### Gap between filled and empty levels and maximum atomic spin moment in point defects in crystals that contain oxygen

The table lists gap between filled and empty levels and maximum atomic spin moment for 10 point defects in crystals that contain oxygen. All values were calculated with r2SCAN in VASP 6.6.1.

\begin{tabular}{lrrrr}
\hline
crystal & crystal structure & defect & gap between filled and empty levels (eV) & max. spin moment of an atom (μB) \\
\hline
ZnAg2SiO4 & Pc & Cu-doped, cell of 32 atoms & 0.680 & 0.6 \\
HfSnO4 & Pmma & 6.25\% N & 1.679 & 0.6 \\
YScSiO5 & C2 & Y interstitial, cell of 33 atoms & 0.311 & 0.6 \\
LuAl2GaO6 & R3 & Al vacancy (site 2 of 2), cell of 39 atoms & 0.669 & 0.4 \\
In2O3 & R-3c & Be-doped, cell of 30 atoms & 0.000 & 0.3 \\
Al2O3 & R-3c & Li-doped, cell of 40 atoms & 0.000 & 0.2 \\
HfPbO3 & R3c & Al-doped, cell of 30 atoms & 0.693 & 0.2 \\
TiZnO3 & R-3 & Sb-doped, cell of 40 atoms & 0.085 & 0.2 \\
SnPb3O6 & R-3 & 16.7\% In & 0.000 & 0.1 \\
La2O3 & P-3m1 & Sr-doped, cell of 30 atoms & 0.000 & 0.1 \\
\hline
\end{tabular}

Maximum atomic spin moment and gap between filled and empty levels tend to move together. Where the maximum atomic spin moment is larger, the gap between filled and empty levels is mostly larger. The Y interstitial in YScSiO5 goes against this. Its maximum atomic spin moment is larger than that of Al-doped HfPbO3, 0.6 μB against 0.2 μB. Yet its gap between filled and empty levels is smaller: 0.311 eV against 0.693 eV. The same happens with Be-doped In2O3 and Sb-doped TiZnO3. Here Be-doped In2O3 has a larger maximum atomic spin moment (0.3 μB, compared with 0.2 μB for Sb-doped TiZnO3). Its gap between filled and empty levels, however, is smaller. The values are 0.000 eV for Be-doped In2O3 and 0.085 eV for Sb-doped TiZnO3.